This table collects calculated defect formation energy and density of states near the Fermi level for 14 point defects in crystals that contain niobium. The method throughout is rev-vdW-DF2, and the program is VASP.

| crystal | crystal structure | defect | defect formation energy (eV) | DOS within 0.4 eV of the Fermi level (states/eV per atom) |
|---|---|---|---|---|
| NbFeSe4 | P-6m2 | Nb-on-Fe antisite, cell of 24 atoms | -1.89 | 0.608 |
| NbMo3Se4S4 | Pm | Nb-on-Mo antisite (next to 3 S and 3 Se), cell of 24 atoms | -0.46 | 0.376 |
| NbSnS4 | P3m1 | Sn interstitial, cell of 25 atoms | 0.34 | 0.317 |
| NbMoTe4 | P-6m2 | Nb vacancy, cell of 23 atoms | 2.51 | 0.352 |
| NbWTe2S2 | P-6m2 | W-on-Te antisite, cell of 24 atoms | 2.70 | 0.345 |
| NbWTe4 | P-6m2 | Te-on-Nb antisite, cell of 24 atoms | 2.89 | 0.410 |
| NbWTe3S | P3m1 | W vacancy, cell of 23 atoms | 2.98 | 0.819 |
| NbMo3Se8 | P-6m2 | Se vacancy (site 4 of 4), cell of 35 atoms | 3.10 | 0.302 |
| NbW3Se7S | P3m1 | Se vacancy (site 6 of 7), cell of 35 atoms | 3.15 | 0.235 |
| Nb2WMoS8 | Pmm2 | Mo-on-S antisite (site 4 of 4), cell of 24 atoms | 3.83 | 0.451 |
| Nb2WMoSe8 | Pmm2 | Nb vacancy (site 2 of 2), cell of 23 atoms | 4.09 | 0.304 |
| NbWSeS3 | P3m1 | S-on-W antisite, cell of 24 atoms | 4.56 | 0.498 |
| NbW3Se6S2 | P3m1 | W vacancy (site 1 of 3), cell of 35 atoms | 4.76 | 0.452 |
| NbW2SnS8 | P-6m2 | W vacancy, cell of 35 atoms | 5.05 | 0.299 |

No clear connection between the defect formation energy and the density of states near the Fermi level can be seen in these data. For the 9 crystals that contain tungsten, the mean defect formation energy comes to 3.78 eV. The remaining crystals give a mean of 0.72 eV.

These energies describe neutral defects, where atoms are exchanged with the pure elements.